The table lists density of states near the Fermi level and change in volume per atom for 18 zinc-doped crystals that contain nickel, calculated with r2SCAN in the unnamed code.

| crystal | crystal structure | defect | DOS within 0.4 eV of the Fermi level (states/eV per atom) | change in volume (%) |
|---|---|---|---|---|
| InNi | CsCl type | Zn-doped, cell of 32 atoms | 0.5 | −1.390 |
| Al3NiCuPt | R3m | Zn-doped, cell of 24 atoms | 0.5 | −0.134 |
| HfGaNi | P-62m | Zn-doped, cell of 27 atoms | 0.4 | −0.113 |
| AlGa8Ni6 | R-3 | Zn-doped, cell of 30 atoms | 0.3 | −0.073 |
| NiPdSi2 | Pmn2_1 | Zn-doped, cell of 32 atoms | 0.3 | 0.112 |
| Ni2SiGe | P2_1/m | Zn-doped, cell of 32 atoms | 0.3 | 0.358 |
| Ni | fcc | Zn-doped, cell of 27 atoms | 1.2 | 0.637 |
| Ni2CuAu3Sn2 | Amm2 | Zn-doped, cell of 32 atoms | 0.5 | 0.657 |
| Ni3Cu3Sn2 | Pmm2 | Zn-doped, cell of 32 atoms | 0.5 | 0.691 |
| Ta2Ni | I4/mcm | Zn-doped, cell of 24 atoms | 0.8 | 0.827 |
| MnNi | CsCl type | Zn-doped, cell of 32 atoms | 0.5 | 0.850 |
| NiCuPd4Sn2 | Pmmm | Zn-doped, cell of 32 atoms | 0.4 | 1.156 |
| Al4NiPt3 | R3 | Zn-doped, cell of 32 atoms | 0.1 | 1.193 |
| Ni2B | I4/mcm | Zn-doped, cell of 24 atoms | 0.5 | 1.373 |
| LaNi2 | cubic Laves | Zn-doped, cell of 24 atoms | 0.7 | 1.522 |
| Sc5Co4Ni | P4/mmm | Zn-doped, cell of 40 atoms | 0.4 | 1.556 |
| Co2NiSi6 | I4/mmm | Zn-doped, cell of 36 atoms | 0.2 | 1.574 |
| CoNi4Si10 | Immm | Zn-doped, cell of 30 atoms | 0.3 | 3.091 |

In this set, the density of states near the Fermi level does not follow the change in volume per atom in any clear way. The 3 crystals that contain cobalt have a mean change in volume per atom of 2.074 %, the others one of 0.511 %. Of all entries, Zn-doped CoNi4Si10 has the largest change in volume per atom, at 3.091 %, and Zn-doped InNi the smallest, at −1.390 %.